Calculated mean nearest-neighbour distance and band gap for crystals that contain fluorine

The mean nearest-neighbour distance and band gap given below were computed for 9 crystals that contain fluorine at the r2SCAN level, with GPAW used for all runs.

| crystal | structure | mean nearest-neighbour distance (Å) | band gap (eV) |
|---|---|---|---|
| K2SnF6 | P-3m1 | 2.144 | 6.52 |
| ZnF2 | fluorite | 2.161 | 4.23 |
| YSF | R-3m | 2.326 | 3.44 |
| CsBr2F | P4/mmm | 2.564 | 2.10 |
| K2InAgF6 | Fm-3m | 2.303 | 2.06 |
| RbSnF3 | cubic perovskite | 2.538 | 1.81 |
| Cu2NF | P-4m2 | 1.938 | 0.00 |
| CuClF | half-Heusler | 2.406 | 0.00 |
| ZrTaF6 | Fm-3m | 2.058 | 0.00 |

The values of mean nearest-neighbour distance show no clear dependence on band gap here.